Table of density of states near the Fermi level and substitution energy for point defects in crystals that contain tungsten

The table lists the density of states near the Fermi level and substitution energy of 12 point defects in crystals that contain tungsten, calculated with PBEsol in VASP 6.6.1.

| crystal | crystal structure | defect | DOS within 0.4 eV of the Fermi level (states/eV per atom) | substitution energy (eV) |
|---|---|---|---|---|
| CoWP | Pnma | Hf-doped, cell of 24 atoms | 0.64 | -1.8 |
| ReW2O9 | Cmmm | Nb-doped, cell of 24 atoms | 0.08 | -1.2 |
| WSi2 | I4/mmm | Nb-doped, −0.5% biaxial strain in the (001) plane, cell of 27 atoms | 0.17 | -0.4 |
| WMo2 | C2/m | Nb-doped, cell of 36 atoms | 0.57 | -0.3 |
| Nb2W2CN3 | Pm | Mo-doped, cell of 24 atoms | 0.22 | -0.2 |
| Ti2Al9W | P4/mmm | Si-doped, cell of 24 atoms | 0.61 | 0.3 |
| TaNb2Ru2W | P4mm | V-doped, cell of 24 atoms | 0.90 | 0.3 |
| TiW | Cmmm | Hf-doped, cell of 32 atoms | 1.23 | 0.4 |
| WP | WC type | B-doped, cell of 36 atoms | 0.40 | 0.5 |
| WB4 | Immm | C-doped, +1.5% biaxial strain in the (001) plane, cell of 40 atoms | 0.12 | 2.0 |
| Nb2WCN2 | Amm2 | Bi-doped, cell of 30 atoms | 0.18 | 6.7 |
| Ta2NbWC4 | P3m1 | Bi-doped, cell of 32 atoms | 0.27 | 7.8 |

Highest value of density of states near the Fermi level: Hf-doped TiW, 1.23 states/eV per atom. Lowest value: Nb-doped ReW2O9, 0.08 states/eV per atom. Between the density of states near the Fermi level and the substitution energy there is no clear relation in this data.